Listed below are the mean nearest-neighbour distance, formation energy and density of states near the Fermi level of 7 crystals that contain sulfur. All values were calculated with r2SCAN using VASP.

```
crystal    structure  mean nearest-neighbour distance (Å)  formation energy (eV/atom)  DOS within 0.2 eV of the Fermi level (states/eV per atom)
Ti2CS       P6_3/mmc                               2.2471                     -1.4609                                                      0.262
TiS2        I4_1/amd                               2.3873                     -1.3483                                                      0.097
PdSnTe2S2       P2/m                               2.6061                     -0.2463                                                      0.192
MoPbS4          Cmmm                               2.4341                     -0.2432                                                      0.428
Cu2TeS         I-42d                               2.3110                     -0.1802                                                      0.667
PtS         wurtzite                               2.3146                     -0.0475                                                      0.747
MgZn3Sb2S     P4/mmm                               2.6645                     -0.0061                                                      0.319
```

Where the density of states near the Fermi level is higher, the formation energy is usually higher too. Cu2TeS does not follow this tendency. Compared with MgZn3Sb2S, it has the higher density of states near the Fermi level (0.667 states/eV per atom against 0.319 states/eV per atom), but the lower formation energy (-0.1802 eV/atom against -0.0061 eV/atom).